### Crystals of space group Fm-3m: calculated volume per atom, elastic constant C12 and formation energy

The table below lists the volume per atom, elastic constant C12 and formation energy of 10 crystals of space group Fm-3m, which I calculated with PET-OMat-S in UPET.

```
crystal    volume per atom (Å³)  C12 (GPa)  formation energy (eV/atom)
VFeNi6                    11.13        156                      -0.120
Pd7W                      15.21        167                      -0.019
Ni3Pd                     12.08        204                       0.115
Sr2NiWS6                  20.91         65                      -0.849
NiMo3                     14.67        226                       0.223
CrMoS6                    24.10         35                       0.127
Au3Sn                     19.79         99                      -0.035
InAg6Sn                   19.21         71                      -0.023
AlFe3                     11.75        125                      -0.185
K2CuPbBr6                 33.52         20                      -1.154
```

Of all the crystals in the table, NiMo3 came out with the highest elastic constant C12, 226 GPa, while K2CuPbBr6 came out with the lowest elastic constant C12, 20 GPa. The volume per atom and the elastic constant C12 tended to move in opposite directions: where the volume per atom was larger, the elastic constant C12 was mostly lower.

This did not hold for NiMo3 compared with VFeNi6. With a larger volume per atom of 14.67 Å³ against 11.13 Å³, NiMo3 still had a higher elastic constant C12, 226 GPa against 156 GPa. The comparison of Pd7W with AlFe3 was one more case that did not follow the trend. The volume per atom was larger for Pd7W, at 15.21 Å³ compared with 11.75 Å³ for AlFe3, yet the elastic constant C12 of Pd7W was higher, at 167 GPa compared with 125 GPa.